## Table: elastic constants C44 for crystals of four elements

Calculated elastic constants C44 are given for 10 crystals of four elements. The calculations used PBEsol and were run in Quantum ESPRESSO. The mean atomic mass comes straight from the formula. It is not an output of the calculations.

| crystal | C44 (GPa) | mean atomic mass (u) |
|---|---|---|
| Al2InSb2As (I-4m2) | 34.8 | 81.20 |
| Al3BP2N2 (P-4m2) | 121.6 | 22.71 |
| Ba2ZrSnO6 (P4/mmm) | 90.7 | 58.06 |
| MgZnAl4Te8 (F-43m) | 33.2 | 87.03 |
| CsSr2AsI2 (P-6m2) | 14.5 | 106.15 |
| SrGaSnH (P3m1) | 32.8 | 69.27 |
| Zn3CdSeS3 (R3m) | 23.5 | 60.46 |
| Al2GaAs2N (I-4m2) | 57.8 | 47.92 |
| AlB2AsP2 (I-4m2) | 100.0 | 30.91 |
| CaZnAsF (P4/nmm) | 30.0 | 49.84 |

A rough rule holds in this set. A higher mean atomic mass tends to come with a lower elastic constant C44. Treat it as a tendency only. The trend does not hold for every pair. Compare Al2InSb2As with CaZnAsF. The mean atomic mass of Al2InSb2As is 81.20 u, that of CaZnAsF is 49.84 u. But the elastic constant C44 of Al2InSb2As is higher, at 34.8 GPa against 30.0 GPa. We see the same kind of exception for MgZnAl4Te8 and Zn3CdSeS3. The mean atomic mass is higher for MgZnAl4Te8 (87.03 u) than for Zn3CdSeS3 (60.46 u). The elastic constant C44 does not follow. It is higher for MgZnAl4Te8 (33.2 GPa) than for Zn3CdSeS3 (23.5 GPa). Which crystal has the highest elastic constant C44? It is Al3BP2N2, at 121.6 GPa. The lowest belongs to CsSr2AsI2, at 14.5 GPa. Split the table in two. The 3 crystals that contain zinc have a mean elastic constant C44 of 28.9 GPa. The others have a mean of 64.6 GPa.